# Results for crystals that contain arsenic: minimum direct gaps

Below you find the minimum direct gaps for 17 crystals that contain arsenic. The numbers are calculated values. We used LDA (VWN) in FLEUR. The crystal structures were relaxed beforehand with a different method, r2SCAN. Unlike the other columns, the mean atomic mass depends only on the formula.

| crystal | structure | mean atomic mass (u) | minimum direct gap (eV) |
|---|---|---|---|
| NaAsF6 | R-3 | 26 | 5.6 |
| B3AsP2 | P3m1 | 28 | 2.6 |
| BAs | R-3m | 43 | 1.9 |
| Al5AsP4 | I-4 | 33 | 1.8 |
| AlAs | zinc blende | 51 | 1.8 |
| Ca4As2O | I4/mmm | 47 | 1.3 |
| B2AsP | P-4m2 | 32 | 1.3 |
| MgSiAs2 | I-42d | 51 | 1.1 |
| Al2InAs2P | I-4m2 | 58 | 1.1 |
| B3Sb2As | P3m1 | 58 | 1.0 |
| Al2GaAs3 | P3m1 | 58 | 0.9 |
| Ga3As2P | Cc | 65 | 0.7 |
| Al2InAs3 | P3m1 | 66 | 0.6 |
| GaBAs2 | P-4m2 | 58 | 0.6 |
| Ga3AlAs4 | I-42m | 67 | 0.6 |
| Ga2BSbAs2 | P3m1 | 70 | 0.6 |
| Al2BAs3 | P3m1 | 48 | 0.4 |

The minimum direct gap and the mean atomic mass mostly move in opposite directions here. Where the minimum direct gap is larger, the mean atomic mass is usually lower. Take Ga3As2P and Al2BAs3. The minimum direct gap of Ga3As2P is larger, 0.7 eV against 0.4 eV. But its mean atomic mass is higher, 65 u against 48 u. The largest minimum direct gap belongs to NaAsF6 (5.6 eV). The smallest minimum direct gap belongs to Al2BAs3 (0.4 eV).